We calculated the band gaps of 11 crystals of space group Fm-3m that contain oxygen with r2SCAN as implemented in VASP, and the values are collected in the table. The geometries used here were taken from earlier relaxations with PBEsol. Unlike the other columns, the mean atomic mass was derived from the chemical formula rather than from the calculations.

| crystal | mean atomic mass (u) | band gap (eV) |
|---|---|---|
| Mg2ZrTiO6 | 28.37 | 1.88 |
| Ca2ZrTiO6 | 31.52 | 2.99 |
| Sr2ZrTiO6 | 41.03 | 2.92 |
| BaTi2SnO6 | 44.78 | 1.71 |
| LaLuAl2O6 | 46.38 | 3.80 |
| LaAl2BiO6 | 49.78 | 2.67 |
| Fe2SnPbO6 | 53.36 | 0.00 |
| Sr2RuBiO6 | 58.13 | 0.33 |
| HfNbSn2O6 | 60.48 | 0.00 |
| Ba2FeWO6 | 61.03 | 0.00 |
| SrSnBi2O6 | 72.03 | 0.00 |

The series Mg2ZrTiO6 1.88 eV, Ca2ZrTiO6 2.99 eV, Sr2ZrTiO6 2.92 eV differed only in one element, taken from successive rows of the same group, yet the band gap varied non-monotonically. A tendency was seen for the mean atomic mass to be lower in crystals with a larger band gap. An exception was LaLuAl2O6, whose band gap of 3.80 eV exceeded the 1.88 eV of Mg2ZrTiO6, while its mean atomic mass of 46.38 u was higher than the 28.37 u of Mg2ZrTiO6. An additional deviation was observed between LaAl2BiO6 and BaTi2SnO6. Compared with BaTi2SnO6, LaAl2BiO6 showed a larger band gap (2.67 eV against 1.71 eV), while its mean atomic mass was higher (49.78 u against 44.78 u). Grouping the crystals showed that the 4 that contain tin had an average band gap of 0.43 eV, while the remaining ones had an average of 2.08 eV.